## Results for point defects in crystals that contain oxygen: gap between filled and empty levels and maximum atomic spin moment

The following values of gap between filled and empty levels and maximum atomic spin moment were obtained from r2SCAN+rVV10 calculations in the unnamed plane-wave code for 7 point defects in crystals that contain oxygen. Prior to the calculations, each crystal structure had been relaxed with PBEsol.

| crystal | crystal structure | defect | gap between filled and empty levels (eV) | max. spin moment of an atom (μB) |
|---|---|---|---|---|
| Mg3MnO4 | C2/m | Mg-on-Mn antisite, cell of 32 atoms | 2.44 | 4.15 |
| MnSeO4 | Cmcm | Mn vacancy, cell of 35 atoms | 0.00 | 3.96 |
| TiNi4GeO8 | F-43m | 3.12% N | 0.00 | 1.63 |
| GaInO3 | Cm | In vacancy (4-fold site), cell of 29 atoms | 0.47 | 0.81 |
| KBe2BO3F2 | R32 | B vacancy, cell of 35 atoms | 1.35 | 0.80 |
| ZnAg2O4 | I4_1/amd | Cu interstitial, cell of 29 atoms | 0.00 | 0.42 |
| Li3AsO4 | Pmn2_1 | F-doped, cell of 32 atoms | 1.28 | 0.14 |

Within this table, the gap between filled and empty levels and the maximum atomic spin moment appear to be unrelated.